**The mean nearest-neighbour distance, Fermi velocity and formation energy of crystals of space group P4/mmm from calculation**

For 9 crystals of space group P4/mmm I computed the mean nearest-neighbour distance, Fermi velocity and formation energy with MS2. The calculations were carried out in VASP, and the table summarizes the results.

| crystal | mean nearest-neighbour distance (Å) | mean Fermi velocity (×10⁵ m/s) | formation energy (eV/atom) |
|---|---|---|---|
| Ag3Au | 2.8618 | 11.711 | −0.032 |
| LiZn | 2.6177 | 10.923 | −0.099 |
| ZrCrN2 | 2.1874 | 6.029 | −1.229 |
| ZnPd | 2.6234 | 10.674 | −0.578 |
| ZnPt | 2.6533 | 11.813 | −0.570 |
| ZrNbCN | 2.2519 | 7.864 | −1.028 |
| CuAg | 2.6877 | 10.056 | 0.112 |
| ZnNi | 2.4790 | 7.193 | −0.239 |
| Co2AgIr | 2.6482 | 4.320 | 0.210 |

On the whole, the formation energy rises with the mean nearest-neighbour distance: where the mean nearest-neighbour distance is larger, the formation energy is mostly higher too. I find a departure from this tendency in Ag3Au and Co2AgIr. The mean nearest-neighbour distance is 2.8618 Å for Ag3Au and 2.6482 Å for Co2AgIr, so it is larger for Ag3Au, yet the formation energy of Ag3Au, −0.032 eV/atom, is lower than the 0.210 eV/atom of Co2AgIr.